Below are 8 crystals of space group I4/mcm that contain germanium. The formation energy, density and volume per atom in the table come from PBEsol calculations run in VASP 6.6.1.

| crystal | formation energy (eV/atom) | density (g/cm³) | volume per atom (Å³) |
|---|---|---|---|
| GeS2 | −0.07 | 4.1 | 18.545 |
| V5Ge3 | −0.44 | 7.3 | 13.398 |
| ZnGeTe2 | 0.12 | 6.6 | 24.814 |
| Th2Ge | −0.61 | 11.1 | 26.799 |
| MnGe2 | −0.12 | 7.9 | 14.098 |
| Pd3Ge | −0.47 | 11.2 | 14.551 |
| FeGe2 | −0.17 | 8.1 | 13.744 |
| Mo5Ge3 | −0.17 | 9.8 | 14.822 |

Sorting by formation energy does not put the volume per atom in any recognizable order.